Overview of mean nearest-neighbour distance, density and formation energy in crystals that contain silver

This table collects 14 crystals that contain silver. Their mean nearest-neighbour distance, density and formation energy were calculated with CP2K at the PBE level. Unlike the other columns, the mean atomic mass is worked out from the formula alone.

```
crystal     structure  mean nearest-neighbour distance (Å)  density (g/cm³)  mean atomic mass (u)  formation energy (eV/atom)
Li3AgSe2         R-3m                                2.561            4.352                 47.77                      -0.735
K3AgSe2O8       P-3m1                                1.973            3.475                 36.51                      -1.047
Ga2Ag          P4/mmm                                2.639            7.207                 82.44                      -0.007
In5Ag4Sn3          Cm                                2.976            7.883                113.48                      -0.011
AgCl             Cmcm                                2.758            5.561                 71.66                      -0.472
RbAgO          I4/mmm                                2.349            4.487                 69.78                      -0.767
Ni3Ag3Mo2          Pm                                2.552            9.734                 86.45                       0.396
Cs2ScAgCl6      Fm-3m                                2.790            3.504                 63.13                      -1.880
K2AgBi           Cmcm                                3.259            4.354                 98.76                      -0.329
CuAg2Sn            Pm                                2.831            9.015                 99.50                       0.059
K2VAgS4          Fddd                                2.515            2.766                 45.66                      -0.997
MgAg        CsCl type                                2.903            5.825                 66.09                      -0.242
Ag3Sn4           Amm2                                3.023            7.897                114.06                       0.090
K2AlAgCl6       Fm-3m                                2.639            2.690                 42.57                      -1.562
```

As a rule of thumb for this set, the higher the mean atomic mass, the larger the mean nearest-neighbour distance, with some exceptions. An example that goes the other way: the mean atomic mass of Ni3Ag3Mo2 (86.45 u) is higher than that of Cs2ScAgCl6 (63.13 u), and still Ni3Ag3Mo2 has a smaller mean nearest-neighbour distance, 2.552 Å compared with 2.790 Å. Of all entries, K3AgSe2O8 has the smallest mean nearest-neighbour distance and K2AgBi the largest, at 1.973 Å and 3.259 Å respectively.

Measured volumes are usually a little smaller than those from PBE, so measured densities are usually a little higher.